This table collects calculated effective electron mass and mean nearest-neighbour distance for 12 crystals that contain aluminium. The calculations were carried out in VASP with LDA.

```
crystal,electron mass (mₑ),mean nearest-neighbour distance (Å)
GaAlSb2 (Ima2),0.04,2.63
AlInSbP (Cm),0.08,2.48
GaAl3As4 (R3m),0.09,2.44
Al2Se3 (R-3c),0.10,2.50
Zn2AlGa2InO8 (Pm),0.24,1.92
Sc3Al2N5 (Immm),0.29,2.11
Al2GaInO6 (Cm),0.30,1.87
ScAlGaInO6 (R3),0.35,1.95
YSc2AlGaIn3N8 (Cm),0.40,2.20
Al2SeS (R3m),0.43,2.37
YScAlInO6 (R3),0.46,1.99
AlB3N4 (P-4m2),0.47,1.61
```

Broadly speaking, the effective electron mass falls as the mean nearest-neighbour distance rises, though there are some exceptions. Al2SeS and Zn2AlGa2InO8 are a case where the tendency fails, since Al2SeS has the larger mean nearest-neighbour distance (2.37 Å compared with 1.92 Å) but an effective electron mass that is larger (0.43 mₑ compared with 0.24 mₑ).

Another case that does not fit is YScAlInO6 against Al2GaInO6. Although YScAlInO6 has the larger mean nearest-neighbour distance, at 1.99 Å rather than 1.87 Å, its effective electron mass of 0.46 mₑ is larger than the 0.30 mₑ calculated for Al2GaInO6. Looking at the mean nearest-neighbour distance, the two ends of the range are GaAlSb2 at 2.63 Å and AlB3N4 at 1.61 Å.